I calculated the volume per atom and density of 18 crystals that contain germanium with PBEsol in Quantum ESPRESSO 7.5, and the table below lists the results. Unlike the other columns, the mean atomic mass needs no calculation, since the formula fixes it.

```
crystal       structure  mean atomic mass (u)  volume per atom (Å³)  density (g/cm³)
V2W2Si5Ge3           Pm                  69.0                 13.54              8.5
Ti3GeO8           P-4m2                  28.7                 11.21              4.2
PdRuSiGe         Pmn2_1                  77.1                 14.37              8.9
Li2GeN2          I4/mmm                  22.9                 14.35              2.6
Si3GeO8             P-4                  23.7                 15.18              2.6
MgCdGeSnO6           R3                  42.4                 11.37              6.2
CoPdSiGe           P4mm                  66.5                 13.15              8.4
ZrNbSi2Ge2           C2                  64.3                 15.93              6.7
Hf2SiGeSe2        P-4m2                 102.6                 17.92              9.5
Ru4GeSn3             R3                 104.1                 16.20             10.7
Fe2GeN4          spinel                  34.3                  9.13              6.2
VAlGe2              R3m                  55.8                 16.22              5.7
GeSb2Te4           R-3m                 118.1                 28.79              6.8
TiRu2Ge          P4/mmm                  80.7                 13.75              9.7
Ag2GeO3          Cmc2_1                  56.1                 14.00              6.6
Pd3PtGe4             Pm                 100.6                 15.90             10.5
TaNbW2Si6Ge2         Pm                  79.6                 14.23              9.3
Ni2SiGe            P2_1                  54.5                 11.91              7.6
```

I get a mean density of 4.9 g/cm³ for the 4 crystals that contain oxygen and 7.9 g/cm³ for the remaining ones. On the whole, the density is higher where the mean atomic mass is higher.

An exception I find is GeSb2Te4, whose mean atomic mass (118.1 u) is higher than that of TaNbW2Si6Ge2 (79.6 u) while its density (6.8 g/cm³) is lower than that of TaNbW2Si6Ge2 (9.3 g/cm³). GeSb2Te4 has the heavier atoms of the two and is still less dense than TaNbW2Si6Ge2. The reason is that its atoms take up more room: 28.79 Å³ per atom against 14.23 Å³.